Calculated Fermi velocity and density of states near the Fermi level of elemental crystals

For 18 elemental crystals, the table gives the Fermi velocity and density of states near the Fermi level as calculated with LDA in Elk 10.4.9. All structures used here had first been relaxed with r2SCAN.

```json
[
  {"crystal": "Pd (fcc)", "mean Fermi velocity (×10⁵ m/s)": 2.91, "DOS within 0.2 eV of the Fermi level (states/eV per atom)": 2.202},
  {"crystal": "Y (hcp)", "mean Fermi velocity (×10⁵ m/s)": 2.53, "DOS within 0.2 eV of the Fermi level (states/eV per atom)": 2.019},
  {"crystal": "Hf (bcc)", "mean Fermi velocity (×10⁵ m/s)": 4.01, "DOS within 0.2 eV of the Fermi level (states/eV per atom)": 1.870},
  {"crystal": "Pt (fcc)", "mean Fermi velocity (×10⁵ m/s)": 4.20, "DOS within 0.2 eV of the Fermi level (states/eV per atom)": 1.845},
  {"crystal": "Ta (bcc)", "mean Fermi velocity (×10⁵ m/s)": 5.91, "DOS within 0.2 eV of the Fermi level (states/eV per atom)": 1.381},
  {"crystal": "Sr (bcc)", "mean Fermi velocity (×10⁵ m/s)": 2.58, "DOS within 0.2 eV of the Fermi level (states/eV per atom)": 1.320},
  {"crystal": "Mo (hcp)", "mean Fermi velocity (×10⁵ m/s)": 5.19, "DOS within 0.2 eV of the Fermi level (states/eV per atom)": 1.281},
  {"crystal": "Ru (hcp)", "mean Fermi velocity (×10⁵ m/s)": 6.47, "DOS within 0.2 eV of the Fermi level (states/eV per atom)": 0.812},
  {"crystal": "Bi (bcc)", "mean Fermi velocity (×10⁵ m/s)": 13.27, "DOS within 0.2 eV of the Fermi level (states/eV per atom)": 0.672},
  {"crystal": "Mo (bcc)", "mean Fermi velocity (×10⁵ m/s)": 7.75, "DOS within 0.2 eV of the Fermi level (states/eV per atom)": 0.644},
  {"crystal": "Os (hcp)", "mean Fermi velocity (×10⁵ m/s)": 7.97, "DOS within 0.2 eV of the Fermi level (states/eV per atom)": 0.595},
  {"crystal": "Sb (Pm-3m)", "mean Fermi velocity (×10⁵ m/s)": 15.93, "DOS within 0.2 eV of the Fermi level (states/eV per atom)": 0.500},
  {"crystal": "Sn (I4_1/amd)", "mean Fermi velocity (×10⁵ m/s)": 12.45, "DOS within 0.2 eV of the Fermi level (states/eV per atom)": 0.489},
  {"crystal": "In (bcc)", "mean Fermi velocity (×10⁵ m/s)": 14.15, "DOS within 0.2 eV of the Fermi level (states/eV per atom)": 0.484},
  {"crystal": "Al (fcc)", "mean Fermi velocity (×10⁵ m/s)": 15.03, "DOS within 0.2 eV of the Fermi level (states/eV per atom)": 0.387},
  {"crystal": "Ag (hcp)", "mean Fermi velocity (×10⁵ m/s)": 12.94, "DOS within 0.2 eV of the Fermi level (states/eV per atom)": 0.294},
  {"crystal": "Ag (bcc)", "mean Fermi velocity (×10⁵ m/s)": 13.63, "DOS within 0.2 eV of the Fermi level (states/eV per atom)": 0.286},
  {"crystal": "Ag (R-3m)", "mean Fermi velocity (×10⁵ m/s)": 12.86, "DOS within 0.2 eV of the Fermi level (states/eV per atom)": 0.285}
]
```

As a tendency, the Fermi velocity is lower in those crystals whose density of states near the Fermi level is higher. Sb and Ag (R-3m) go against this tendency: Sb has the higher density of states near the Fermi level of the two (0.500 states/eV per atom against 0.285 states/eV per atom), yet its Fermi velocity, 15.93 ×10⁵ m/s, is higher than that of Ag (R-3m), 12.86 ×10⁵ m/s. Taking the 3 crystals that contain silver as a group, their mean density of states near the Fermi level is 0.288 states/eV per atom, against 1.100 states/eV per atom for all others.